Crystals of four elements with their calculated formation energy, mean nearest-neighbour distance, effective hole mass and effective electron mass

For each of 8 crystals of four elements, the table shows the formation energy, mean nearest-neighbour distance, effective hole mass and effective electron mass. These figures were computed with PBE+D3(BJ), using VASP.

| crystal | structure | formation energy (eV/atom) | mean nearest-neighbour distance (Å) | hole mass (mₑ) | electron mass (mₑ) |
|---|---|---|---|---|---|
| InB5Sb3N3 | C2 | 0.2306 | 1.726 | 0.204 | 0.462 |
| AgAsNF | R3m | −0.1629 | 2.223 | 0.923 | 0.334 |
| AlGaB2N4 | P-6m2 | −0.1714 | 1.679 | 0.549 | 0.756 |
| Al2B4P3N3 | Amm2 | −0.2725 | 1.661 | 0.552 | 0.505 |
| ZrSn3SeS7 | P3m1 | −0.7703 | 2.586 | 0.306 | 0.477 |
| AlGa2InS6 | R3 | −0.7716 | 2.395 | 0.639 | 0.114 |
| ZrHfSeS5 | Pm | −1.3283 | 2.380 | 0.622 | 0.315 |
| MgCdBr2Cl2 | Cm | −1.4855 | 2.596 | 1.143 | 0.382 |

Among these crystals, InB5Sb3N3 has the highest formation energy (0.2306 eV/atom) and MgCdBr2Cl2 the lowest formation energy (−1.4855 eV/atom). There is a broad trend in the table. A larger mean nearest-neighbour distance tends to go with a lower formation energy, though not in every case. InB5Sb3N3 and Al2B4P3N3 go against this. Although InB5Sb3N3 has the larger mean nearest-neighbour distance of the two (1.726 Å and 1.661 Å), its formation energy of 0.2306 eV/atom is higher than the −0.2725 eV/atom of Al2B4P3N3. ZrSn3SeS7 and ZrHfSeS5 form a further exception. For ZrSn3SeS7 the mean nearest-neighbour distance is 2.586 Å and for ZrHfSeS5 it is 2.380 Å, so ZrSn3SeS7 has the larger mean nearest-neighbour distance. Even so, the formation energy of ZrSn3SeS7, −0.7703 eV/atom, is higher than that of ZrHfSeS5, −1.3283 eV/atom. Crystals that contain nitrogen, 4 in all, average −0.0940 eV/atom in formation energy, against −1.0889 eV/atom for the rest. With 2.586 Å and 2.596 Å, ZrSn3SeS7 and MgCdBr2Cl2 have almost equal mean nearest-neighbour distances. Their formation energies, −0.7703 eV/atom and −1.4855 eV/atom, are clearly apart. Whether all of these crystals can be made is not answered by such calculations. Some exist only on paper.